### Crystals that contain antimony, formation energies

The formation energies in this table come from PET-MAD-S 1.6+D3(BJ) calculations in UPET 0.3.1 and cover 14 crystals that contain antimony. The mean atomic mass needs no calculation and follows directly from each formula.

| crystal | mean atomic mass (u) | formation energy (eV/atom) |
|---|---|---|
| SrSbSe2F (P4/nmm) | 77.3 | -1.9314 |
| BiSbS3 (Cm) | 85.4 | -0.4148 |
| Ga5InSbAs5 (P3m1) | 80.0 | -0.3686 |
| Ga6Sb2As3P (Pmm2) | 76.5 | -0.3496 |
| Bi3SbTe3Se3 (R3m) | 136.8 | -0.3359 |
| AlGaIn4Sb2As4 (C2) | 91.6 | -0.3126 |
| Al4Sb3P (P-43m) | 63.0 | -0.2931 |
| Bi5SbTe9 (Cm) | 154.3 | -0.2678 |
| In2SbAs (P-4m2) | 106.6 | -0.2631 |
| InAlSb2 (R3m) | 96.3 | -0.1999 |
| AlGa3In3Sb7 (R3m) | 102.4 | -0.1895 |
| BiSbAs2Te5Se (Cm) | 119.8 | -0.0887 |
| AlB5Sb3N3 (C2) | 40.7 | 0.1288 |
| B4Sb3N (Pmm2) | 52.8 | 0.4775 |

Formation energy ranges from -1.9314 eV/atom for SrSbSe2F up to 0.4775 eV/atom for B4Sb3N. I looked for a link between formation energy and mean atomic mass here and did not find a clear one. The 3 crystals that contain selenium have a mean formation energy of -0.7853 eV/atom. The others average -0.1866 eV/atom.